This table covers 6 point defects in crystals that contain thallium. The columns give defect formation energy and density of states near the Fermi level, calculated with PBE in VASP.

| crystal | crystal structure | defect | defect formation energy (eV) | DOS within 0.4 eV of the Fermi level (states/eV per atom) |
|---|---|---|---|---|
| Tl2WCl6 | Fm-3m | W-on-Tl antisite, cell of 36 atoms | 9.404 | 0.83 |
| Tl | hcp | O interstitial, −1% biaxial strain in the (0001) plane, cell of 37 atoms | -0.976 | 0.47 |
| Y2InTl5 | I4/mmm | In vacancy, cell of 31 atoms | 0.718 | 0.55 |
| Ti5TlSe8 | C2/m | Ti vacancy (site 2 of 3), cell of 27 atoms | 2.240 | 0.61 |
| RbTl2Bi | I4/mmm | Tl vacancy, −0.8% biaxial strain in the (001) plane, cell of 31 atoms | 0.157 | 0.29 |
| TlBi2 | P6/mmm | Bi vacancy, cell of 35 atoms | 0.373 | 0.45 |

Sorted by defect formation energy, the crystals show a mostly rising density of states near the Fermi level. A crystal with a higher defect formation energy usually has a higher density of states near the Fermi level. The Tl vacancy in RbTl2Bi and the O interstitial in Tl break the trend. The defect formation energy is higher for the Tl vacancy in RbTl2Bi (0.157 eV) than for the O interstitial in Tl (-0.976 eV). The density of states near the Fermi level is lower for the Tl vacancy in RbTl2Bi (0.29 states/eV per atom) than for the O interstitial in Tl (0.47 states/eV per atom). The W-on-Tl antisite in Tl2WCl6 has the highest defect formation energy in the table, 9.404 eV. The lowest defect formation energy belongs to the O interstitial in Tl, with -0.976 eV. Conditions: neutral defects, with atoms exchanged with the pure elements.